Maximum atomic spin moment, volume per atom and density of crystals that contain iron

This table covers maximum atomic spin moment, volume per atom and density for 9 crystals that contain iron. The numbers come from calculations. They were run in VASP 6.6.1 with PBE+U. The mean atomic mass comes straight from the chemical formula. It is not part of the calculations.

| crystal | structure | max. spin moment of an atom (μB) | mean atomic mass (u) | volume per atom (Å³) | density (g/cm³) |
|---|---|---|---|---|---|
| FeF3 | ReO3 type | 4.49 | 28 | 14.70 | 3.186 |
| MgFeF4 | Cmmm | 3.81 | 26 | 11.98 | 3.608 |
| AlFe2O4 | spinel | 4.14 | 29 | 10.37 | 4.634 |
| AlGaFe4O8 | F-43m | 4.14 | 32 | 10.61 | 5.010 |
| ZrFeO3 | R3c | 3.74 | 39 | 12.09 | 5.358 |
| GaFe2O4 | spinel | 4.15 | 35 | 10.84 | 5.369 |
| FeSbO3 | R3c | 4.17 | 45 | 13.36 | 5.608 |
| FeO | rock salt | 3.81 | 36 | 9.99 | 5.970 |
| La2AlFeO6 | Fm-3m | 4.30 | 46 | 11.62 | 6.528 |

The top value of the density belongs to La2AlFeO6: 6.528 g/cm³. The bottom value belongs to FeF3: 3.186 g/cm³. Compare the density with the mean atomic mass. Crystals with a higher density mostly have a higher mean atomic mass too. This is a tendency, not a rule. Not every pair fits. MgFeF4 has the higher density, 3.608 g/cm³ compared with 3.186 g/cm³ for FeF3. Its mean atomic mass, 26 u, is lower than the 28 u of FeF3. More room per atom explains why FeF3 is less dense than MgFeF4. The volume per atom of FeF3 is 14.70 Å³. That of MgFeF4 is 11.98 Å³. This holds even though FeF3 has the heavier atoms. Density is mean atomic mass over volume per atom.